We start from a table of 10 crystals that contain cadmium. For each one it gives the maximum zone-centre phonon frequency without LO shift and density, as calculated with HSE06 in the unnamed plane-wave code.

| crystal | structure | max. phonon at Γ, no LO shift (cm⁻¹) | density (g/cm³) |
|---|---|---|---|
| CdWN2 | P6_3/mmc | 718.8 | 12.09 |
| Be4CdTe5 | I-4m2 | 522.2 | 5.31 |
| AlCd2AuSe4 | I-42m | 344.4 | 5.97 |
| CdPbS2 | P4/mmm | 171.9 | 6.77 |
| Cd2Pt | antifluorite | 131.2 | 10.59 |
| BeCdSi2As4 | I-4 | 481.2 | 4.64 |
| CdCu2SiTe4 | Aem2 | 365.3 | 5.64 |
| ZnCdO2 | P4/mmm | 487.6 | 7.52 |
| CdTe | zinc blende | 136.2 | 5.64 |
| CdCu2SiSe2S2 | Fmm2 | 479.6 | 4.83 |

The highest density in the table is that of CdWN2, at 12.09 g/cm³. At the other end stands BeCdSi2As4, with 4.64 g/cm³. In this table, the density and the maximum zone-centre phonon frequency without LO shift show no clear relation. Of the crystals in the table, 3 contain silicon. Their mean density is 5.04 g/cm³, compared with 7.70 g/cm³ for all the others.